Each row of the table is one of 7 crystals of space group P4mm that contain rhodium, and the columns give the density of states near the Fermi level and lattice parameter a. These values were obtained by calculation with PBE in SIESTA.

```json
[
  {"crystal": "Al2CuRh", "DOS within 0.2 eV of the Fermi level (states/eV per atom)": 0.43, "a (Å)": 3.2536},
  {"crystal": "Al3CuPtRh3", "DOS within 0.2 eV of the Fermi level (states/eV per atom)": 0.24, "a (Å)": 3.0195},
  {"crystal": "TiTaAlRh", "DOS within 0.2 eV of the Fermi level (states/eV per atom)": 0.69, "a (Å)": 2.8786},
  {"crystal": "PtRhMo2", "DOS within 0.2 eV of the Fermi level (states/eV per atom)": 0.68, "a (Å)": 2.7494},
  {"crystal": "PtRhIr2", "DOS within 0.2 eV of the Fermi level (states/eV per atom)": 1.12, "a (Å)": 2.7462},
  {"crystal": "Cu2PtRh", "DOS within 0.2 eV of the Fermi level (states/eV per atom)": 1.22, "a (Å)": 2.7423},
  {"crystal": "PtRhRu2", "DOS within 0.2 eV of the Fermi level (states/eV per atom)": 1.16, "a (Å)": 2.7205}
]
```

Scanning the lattice parameter a column, you will find the largest value for Al2CuRh, at 3.2536 Å, and the smallest for PtRhRu2, at 2.7205 Å. Sort the rows by density of states near the Fermi level and the lattice parameter a mostly drops as you go, so a higher density of states near the Fermi level usually means a smaller lattice parameter a.

The trend breaks for Al2CuRh and Al3CuPtRh3: Al2CuRh has a higher density of states near the Fermi level (0.43 states/eV per atom, against 0.24 states/eV per atom for Al3CuPtRh3), but the lattice parameter a of Al2CuRh is larger, at 3.2536 Å against 3.0195 Å. Averaged over the 3 crystals that contain aluminium, the lattice parameter a is 3.0506 Å, compared with 2.7396 Å for the remaining crystals.